# Calculated density, minimum direct gap and volume per atom for crystals that contain hafnium

The density, minimum direct gap and volume per atom given here for 15 crystals that contain hafnium were obtained by calculation, using LDA as implemented in VASP. The mean atomic mass in the table is not a result of the calculations. It follows directly from the chemical formula.

| crystal | density (g/cm³) | mean atomic mass (u) | minimum direct gap (eV) | volume per atom (Å³) |
|---|---|---|---|---|
| HfSi4GeN8 (R3m) | 6.1 | 33.97 | 1.458 | 9.27 |
| HfTiO4 (I4_1/a) | 7.9 | 48.39 | 3.334 | 10.17 |
| Hf3SnO8 (P-43m) | 10.2 | 65.18 | 4.085 | 10.63 |
| Ce2HfO6 (P-3m1) | 8.5 | 61.64 | 1.746 | 11.99 |
| HfTiGe2O6 (P4/mmm) | 6.4 | 46.76 | 1.628 | 12.13 |
| ZrHf3O8 (C2/m) | 8.6 | 62.89 | 3.702 | 12.19 |
| Hf5GeN8 (I-4) | 10.4 | 76.94 | 1.616 | 12.33 |
| MgHfBi2O6 (R3) | 9.2 | 71.67 | 3.121 | 12.88 |
| SrHf2PbO6 (P4/mmm) | 9.2 | 74.78 | 3.297 | 13.49 |
| HfC (P3m1) | 10.5 | 95.25 | 0.641 | 15.06 |
| Ba4HfSnO8 (C2/m) | 7.2 | 69.61 | 3.555 | 16.01 |
| Ba2HfO4 (I4/mmm) | 7.6 | 73.88 | 3.468 | 16.09 |
| HfS2 (Pca2_1) | 7.2 | 80.87 | 1.285 | 18.64 |
| HfSe2 (P2_1/c) | 8.6 | 112.14 | 0.706 | 21.73 |
| HfO2 (P3_121) | 4.9 | 70.16 | 4.439 | 23.81 |

As a general tendency, the volume per atom is larger where the mean atomic mass is higher. Compare HfC with HfO2. Although HfC has the higher mean atomic mass (95.25 u, against 70.16 u for HfO2), its volume per atom of 15.06 Å³ is smaller than the 23.81 Å³ of HfO2. The mean atomic mass hardly separates Ba4HfSnO8 (69.61 u) from HfO2 (70.16 u), whereas the volume per atom does: 16.01 Å³ for Ba4HfSnO8 and 23.81 Å³ for HfO2.

LDA usually gives volumes slightly smaller than measured, and so densities slightly too high.